The numbers below are calculated, not measured. They give net spin moment per atom and density for 9 crystals of three elements, from r2SCAN runs in the unnamed code.

```
crystal    structure  net moment per atom (μB)  density (g/cm³)
Mn2AuPd         Pmmm                       0.0           11.095
Co2RuO4         Imma                       0.4            6.711
V6AlSn          Pm-3                       0.3            6.526
FeNiCl4         Cmmm                       0.3            3.584
BaCoF6          R-3m                       0.6            4.601
MnCu4Sn          R3m                       0.0            8.561
BaNi4O8         R-3m                       0.1            4.704
Fe2Co3Ag3       P4mm                       1.4            9.233
MoSnO4        I4_1md                       0.3            6.550
```

The highest density in the table belongs to Mn2AuPd (11.095 g/cm³). The lowest belongs to FeNiCl4 (3.584 g/cm³). Density and net spin moment per atom don't seem related here. Neither one tells you much about the other.